Computed density of states near the Fermi level, work function and surface energy, films that contain platinum

Below are calculated values of density of states near the Fermi level, work function and surface energy for 10 films that contain platinum. All calculations used PBEsol in SIESTA 5.4.2.

\begin{tabular}{lrrrrr}
\hline
crystal & crystal structure & film & DOS within 0.2 eV of the Fermi level (states/eV per atom) & work function (eV) & surface energy (J/m²) \\
\hline
PtSi(100) & Pnma & 13.9 Å & 0.292 & 5.03 & 1.88 \\
Cu5Pt(10-10) & P-3m1 & 4.5 Å & 0.377 & 4.80 & 2.22 \\
NiPtSi2(010) & Pmc2\_1 & 17.3 Å & 0.421 & 4.66 & 2.46 \\
Al2Pt(110) & antifluorite & 10.4 Å & 0.451 & 4.40 & 1.61 \\
TiPtSi2(100) & Pmn2\_1 & 8.0 Å & 0.523 & 4.39 & 1.40 \\
Al2NiCuPt(11-20) & P3m1 & 8.1 Å & 0.533 & 4.58 & 1.85 \\
Ni2Pt2SiGe(11-20) & P3m1 & 5.9 Å & 0.670 & 4.75 & 1.96 \\
MnPt3(111) & Cu3Au type & 20.1 Å & 0.839 & 5.19 & 2.23 \\
Pt2Mo(001) & Immm & 8.3 Å & 0.895 & 5.35 & 2.86 \\
CoPt2Rh(010) & C2/m & 6.7 Å & 1.585 & 4.61 & 2.66 \\
\hline
\end{tabular}

- The work function is largest for Pt2Mo(001), at 5.35 eV, and smallest for TiPtSi2(100), at 4.39 eV.
- As a rule, the surface energy is higher for the crystals whose work function is larger.
- One exception is PtSi(100) against CoPt2Rh(010): PtSi(100) has the larger work function (5.03 eV against 4.61 eV), yet its surface energy is lower (1.88 J/m² against 2.66 J/m²).
- Al2NiCuPt(11-20) and CoPt2Rh(010) have nearly the same work function (4.58 eV and 4.61 eV) but clearly different surface energies (1.85 J/m² and 2.66 J/m²).